**A survey of densities of states near the Fermi level in crystals that contain gold**

For 13 crystals that contain gold, we collect here the densities of states near the Fermi level as calculated with PBE using GPAW. Note on the columns: the mean atomic mass is derived from the formula, not from the calculations.

| crystal | mean atomic mass (u) | DOS within 0.2 eV of the Fermi level (states/eV per atom) |
|---|---|---|
| Cu3AuSn4 (P2/m) | 107.8 | 0.347 |
| Ga3Au3Sb2 (Pmm2) | 130.4 | 0.391 |
| Au3BrCl2 (Immm) | 123.6 | 0.345 |
| Mg2AuGe (F-43m) | 79.6 | 0.509 |
| InAuPdPt (Pmm2) | 153.3 | 0.290 |
| YInAu2 (Heusler) | 149.4 | 0.421 |
| Au3Pd (Pmmn) | 174.3 | 0.296 |
| BaAu4Bi2 (R-3m) | 191.9 | 0.333 |
| NiAuPb4 (I422) | 180.7 | 0.560 |
| ScNiAu2O4 (P-3m1) | 70.2 | 0.307 |
| Ga2AuPd (Heusler) | 110.7 | 0.300 |
| Ag3AuCl4 (I4/mmm) | 82.8 | 0.078 |
| RbNaAu2 (Heusler) | 125.6 | 0.080 |

Within this table, the density of states near the Fermi level and the mean atomic mass show no clear relation to each other. Au3Pd and Ga2AuPd have nearly the same density of states near the Fermi level (0.296 states/eV per atom and 0.300 states/eV per atom), yet their mean atomic mass values differ clearly, at 174.3 u and 110.7 u. Of all entries, NiAuPb4 shows the highest density of states near the Fermi level, 0.560 states/eV per atom, and Ag3AuCl4 the lowest, 0.078 states/eV per atom.